The minimum direct gap and surface energy shown below were computed for 10 films with (100) faces using PBE in CP2K.

| crystal | crystal structure | film | minimum direct gap (eV) | surface energy (J/m²) |
|---|---|---|---|---|
| NaZnSb(100) | P4/nmm | 4.5 Å | 0.5 | 0.33 |
| Si3Pb2C5(100) | C2 | 3.7 Å | 0.5 | 1.26 |
| Al2GaInN4(100) | I-4 | 9.2 Å | 0.6 | 2.42 |
| Mg2Zn3O5(100) | C2/m | 10.2 Å | 1.6 | 0.98 |
| TiO2(100) | rutile | 9.3 Å | 2.4 | 0.57 |
| ScGaO3(100) | C2/m | 6.3 Å | 3.5 | 0.50 |
| ZrHfO4(100) | Pmmn | 7.2 Å | 3.7 | 1.00 |
| ZrO2(100) | Pca2_1 | 5.3 Å | 3.8 | 1.02 |
| HfO2(100) | P4_2/mnm | 7.3 Å | 4.0 | 1.26 |
| SiO2(100) | rutile | 4.2 Å | 4.9 | 1.04 |

There is no evident connection here between the minimum direct gap and the surface energy.